# Crystals of space group P4/mmm: elastic constant C33 and Young's modulus

For 9 crystals of space group P4/mmm I calculated the elastic constant C33 and Young's modulus with MACE-MPA-0, running the calculations in MACE. The table lists the results.

| crystal | C33 (GPa) | Young's modulus (GPa) |
|---|---|---|
| KVO2 | 352.0 | 176 |
| TiRu2Mo | 438.2 | 278 |
| MnFe2Ni9 | 293.1 | 261 |
| Ti4Cu3Ir | 143.1 | 71 |
| V5Mo3 | 404.8 | 146 |
| K3Ta2NbO9 | 363.5 | 269 |
| ZrTiCu2 | 136.5 | 76 |
| GaInTe2 | 81.8 | 50 |
| V3Cd8Pd | 87.0 | 68 |

I see a tendency for crystals with a higher Young's modulus to have a higher elastic constant C33 too, with some exceptions. MnFe2Ni9 has a higher Young's modulus than V5Mo3 (261 GPa against 146 GPa), yet its elastic constant C33 is lower (293.1 GPa against 404.8 GPa). In this table TiRu2Mo reaches the highest Young's modulus, 278 GPa, while GaInTe2 has the lowest Young's modulus, 50 GPa.